Calculated band gap and ionisation energy in films with (101) faces

Calculations with HSEsol in VASP 6.6.1 gave band gap and ionisation energy for 9 films with (101) faces. The table collects the results. The structures used here come from an earlier relaxation with PBEsol.

```
crystal,crystal structure,film,band gap (eV),ionisation energy (eV)
RbInTe2(101),–,"8 Å, Rb at the surface",2.1,5.2
Cs2RbIn3Te6(101),–,"8 Å, Cs at the surface",2.0,5.0
InTe(101),I4/mcm,8.1 Å,0.6,4.6
BiSbTeO2(101),–,"8 Å, Sb at the surface",1.4,5.2
Sc2BiBrO4(101),–,"7 Å, O at the surface",3.9,6.1
Sc2BiSeBrO3(101),–,"7 Å, Se at the surface",3.5,6.9
RbIn3Au2Te6(101),–,"8 Å, Au at the surface",1.8,5.8
RbK2In3Te6(101),–,"8 Å, K at the surface",2.1,5.3
Sc2BiSBrO3(101),–,"7 Å, S at the surface",3.9,7.2
```

The ionisation energy and the band gap tend to rise together in this table. The tendency fails for RbIn3Au2Te6(101) and RbInTe2(101). The ionisation energy is 5.8 eV for RbIn3Au2Te6(101) and 5.2 eV for RbInTe2(101). The band gap is 1.8 eV for RbIn3Au2Te6(101) and 2.1 eV for RbInTe2(101), so that of RbIn3Au2Te6(101) is smaller. Averaged over the 6 crystals that contain tellurium, the ionisation energy is 5.2 eV. Averaged over the others, it is 6.7 eV.